### Results for crystals that contain niobium: Fermi velocity and density of states near the Fermi level

For 17 crystals that contain niobium, the Fermi velocity and density of states near the Fermi level were calculated with r2SCAN, using VASP 6.6.1. The results are given in the table below. The calculations were performed on crystal structures previously relaxed with PBEsol. The mean atomic mass column follows from the chemical formula and does not depend on the calculations.

| crystal | mean Fermi velocity (×10⁵ m/s) | mean atomic mass (u) | DOS within 0.2 eV of the Fermi level (states/eV per atom) |
|---|---|---|---|
| TiNbN2 (P3m1) | 3.030 | 42.2 | 0.7 |
| NbVN2 (P3m1) | 2.854 | 43.0 | 0.5 |
| NbVC (P3m1) | 2.674 | 52.0 | 0.4 |
| Nb2CN (P3m1) | 3.851 | 53.0 | 0.6 |
| NbN (wurtzite) | 3.393 | 53.5 | 0.3 |
| NbP (WC type) | 3.539 | 61.9 | 0.2 |
| Nb2C (CdI2 type) | 3.083 | 65.9 | 0.3 |
| NbCr (Cmmm) | 5.912 | 72.5 | 0.7 |
| TaNbSi2 (R-3m) | 5.314 | 82.5 | 0.6 |
| TaNbSi2 (Immm) | 8.058 | 82.5 | 0.4 |
| Nb2FeRu (P4/mmm) | 3.558 | 85.7 | 0.7 |
| TaNbN (P3m1) | 6.588 | 96.0 | 0.4 |
| NbWC (P3m1) | 6.646 | 96.3 | 0.3 |
| TaNbMo2 (Heusler) | 8.302 | 116.4 | 0.6 |
| TaNbMo2 (C2/m) | 6.928 | 116.4 | 0.6 |
| TaNbW2 (C2/m) | 6.604 | 160.4 | 0.7 |
| TaNbRe2 (C2/m) | 6.920 | 161.6 | 0.5 |

In most cases, a higher mean atomic mass goes together with a higher Fermi velocity. Comparing TaNbW2 with TaNbSi2 (Immm) shows an exception. The mean atomic mass of TaNbW2 is higher (160.4 u against 82.5 u), while its Fermi velocity is lower (6.604 ×10⁵ m/s against 8.058 ×10⁵ m/s). The Fermi velocity ranges from 2.674 ×10⁵ m/s for NbVC to 8.302 ×10⁵ m/s for TaNbMo2 (Heusler). The mean Fermi velocity is 6.959 ×10⁵ m/s for the 7 crystals that contain tantalum, and 3.854 ×10⁵ m/s for all the others.